### Calculated ionisation energy and minimum direct gap for films with (100) faces that contain phosphorus

This table collects calculated ionisation energy and minimum direct gap for 14 films with (100) faces that contain phosphorus. The method throughout is r2SCAN, and the program is GPAW 26.7.0. The crystal structures were relaxed beforehand with PBEsol, a different method from the one used for the values here.

```
crystal         crystal structure   film  ionisation energy (eV)  minimum direct gap (eV)
AlGa2AsP2(100)              I-4m2  3.9 Å                   5.712                    2.167
Ga2AsP(100)                Pmn2_1  5.9 Å                   5.441                    0.537
Al2GaP2N(100)                Imm2  9.0 Å                   5.442                    1.199
Al5As4P(100)                 Imm2  8.0 Å                   5.743                    1.567
Ba5P4(100)                   Pnma  8.3 Å                   2.101                    0.813
AlGa2P3(100)                I-4m2  3.9 Å                   6.000                    2.450
Al4GaP5(100)                 Imm2  7.7 Å                   5.979                    1.736
GaIn2P3(100)                I-4m2  6.1 Å                   5.368                    1.103
AlGa2As2P(100)              I-4m2  4.0 Å                   5.689                    2.011
Ga2InP3(100)                 Imm2  7.9 Å                   5.566                    1.676
GaIn4P5(100)                 Imm2  8.2 Å                   5.486                    1.555
Ga3As2P(100)                 Imm2  7.9 Å                   5.363                    1.550
Al2GaP3(100)                I-4m2  5.8 Å                   5.796                    0.851
BaLiGaP2(100)               I-4m2  7.9 Å                   3.916                    0.512
```

The ionisation energy ranges from 2.101 eV for Ba5P4(100) to 6.000 eV for AlGa2P3(100). The ionisation energy and the minimum direct gap tend to go together here. Where the ionisation energy is higher, the minimum direct gap is mostly larger as well. Compare Al2GaP3(100) with Ga2InP3(100): the ionisation energy of Al2GaP3(100) is higher (5.796 eV against 5.566 eV), while its minimum direct gap is smaller (0.851 eV against 1.676 eV). This runs against the tendency. Of the crystals listed, 7 contain aluminium. Their mean ionisation energy is 5.766 eV, while that of the others is 4.749 eV.